## Calculated values of mean nearest-neighbour distance and density for crystals of three elements

The table lists the mean nearest-neighbour distance and density of 9 crystals of three elements, calculated with HISS in the unnamed plane-wave code. Unlike the other columns, the mean atomic mass came from the formula rather than from the calculations.

| crystal | structure | mean atomic mass (u) | mean nearest-neighbour distance (Å) | density (g/cm³) |
|---|---|---|---|---|
| PdPtSi2 | Pmn2_1 | 89.4 | 2.41 | 10.16 |
| Hf3Nb3B4 | Amm2 | 85.7 | 2.25 | 10.56 |
| PdPt3Si8 | C2/m | 76.4 | 2.38 | 8.15 |
| CaCuSb | P6_3/mmc | 75.1 | 2.82 | 5.27 |
| SiSnP2 | I-42d | 52.2 | 2.39 | 4.06 |
| LaY3O6 | Cm | 50.2 | 2.26 | 5.89 |
| B4As3P | Cm | 37.4 | 2.00 | 4.81 |
| ZrTi2C3 | Immm | 37.2 | 2.18 | 5.65 |
| ScAlN2 | Cmmm | 25.0 | 1.93 | 3.27 |

The density was highest for Hf3Nb3B4, with 10.56 g/cm³, and lowest for ScAlN2, with 3.27 g/cm³. A higher mean atomic mass tended to go with a higher density. An exception appeared between SiSnP2 and ZrTi2C3. The mean atomic mass was 52.2 u for SiSnP2 and 37.2 u for ZrTi2C3, but the density was 4.06 g/cm³ and 5.65 g/cm³, so the density of SiSnP2 was lower. SiSnP2 was less dense than ZrTi2C3 even though its atoms were heavier. The reason was that they took up more room, with a volume per atom of 21.34 Å³ against 10.93 Å³. Density is the mean atomic mass divided by the volume per atom, so the extra room more than offset the heavier atoms. The comparison of CaCuSb with LaY3O6 also went against the tendency: with the higher mean atomic mass of the two (75.1 u against 50.2 u), CaCuSb still had the lower density (5.27 g/cm³ against 5.89 g/cm³). Density is mean atomic mass divided by volume per atom. For CaCuSb the heavier atoms were outweighed by a larger volume per atom, 23.65 Å³ compared with 14.14 Å³ for LaY3O6, so CaCuSb was the less dense of the two.